Calculated densities of crystals that contain copper

I used VASP 6.6.1 with r2SCAN to calculate the densities of 14 crystals that contain copper, and the table lists the results. Unlike the other columns, the mean atomic mass was not calculated but derived from the formula of each crystal.

```
crystal,structure,density (g/cm³),mean atomic mass (u)
CuPd2Sn,Heusler,10.62,98.8
Al4CuPt2Ir,Cmmm,11.34,94.2
In5Ni4Cu,P4/m,9.39,87.2
TlCu2S2,I4/mmm,6.83,79.1
Cu2AgPSe4,I-42m,5.55,72.7
Mg2Cu2SnSb,P-4m2,5.88,69.4
Mg2InCuSe4,Cm,4.43,67.9
AlCuSe2,P-4m2,4.79,62.1
CuInS2,P1,4.74,60.6
Al4CuIr,I422,6.71,60.6
Ba2Ca2Cu3HgO8,P4/mmm,6.08,54.6
Co2CuS4,spinel,4.91,44.2
Ca3Cu2Cl2O4,I4/mmm,4.00,34.7
AlCuMo2O8,P2,5.52,34.2
```

The table shows a general trend of higher mean atomic masses in crystals with higher densities. Ba2Ca2Cu3HgO8 does not fit this tendency: its density is higher than that of Mg2InCuSe4 (6.08 g/cm³ against 4.43 g/cm³), yet its mean atomic mass is lower (54.6 u against 67.9 u). The lower density of Mg2InCuSe4 despite its heavier atoms follows from the space they occupy: the volume per atom is 25.409 Å³ for Mg2InCuSe4 and 14.911 Å³ for Ba2Ca2Cu3HgO8. The density does not separate Cu2AgPSe4 and AlCuMo2O8 (5.55 g/cm³ against 5.52 g/cm³), but the mean atomic mass does, at 72.7 u and 34.2 u. The density is highest for Al4CuPt2Ir and lowest for Ca3Cu2Cl2O4, with values of 11.34 g/cm³ and 4.00 g/cm³.